Computed work function and surface energy for films that contain tungsten

The work function and surface energy in this table rest on calculations with PBEsol in Quantum ESPRESSO 7.5 and cover 12 films that contain tungsten.

| crystal | crystal structure | film | work function (eV) | surface energy (J/m²) |
|---|---|---|---|---|
| HfWO4(101) | P4/mmm | 8.6 Å | 3.83 | 1.07 |
| WN2(11-20) | P6_3/mmc | 8.7 Å | 3.97 | 3.69 |
| NbWO4(100) | P-42_1m | 9.9 Å | 5.07 | 1.28 |
| W2Mo(010) | Fmmm | 8.9 Å | 4.87 | 3.41 |
| WMo2N3(11-20) | P-6m2 | 7.1 Å | 4.48 | 2.27 |
| WB(110) | I4_1/amd | 5.5 Å | 4.84 | 2.95 |
| VW2Si6(001) | Immm | 4.8 Å | 4.96 | 2.99 |
| Ga5W2(100) | P4/mbm | 9.1 Å | 4.52 | 1.68 |
| Nb2RuWN3(100) | Imm2 | 10.5 Å | 3.75 | 1.61 |
| TaW2Mo(001) | C2/c | 6.8 Å | 4.79 | 3.38 |
| W3Si5Ge(010) | Fmm2 | 6.8 Å | 4.42 | 2.58 |
| RuWO5(010) | Amm2 | 9.8 Å | 5.20 | 0.95 |

Knowing the surface energy of a crystal here says little about its work function.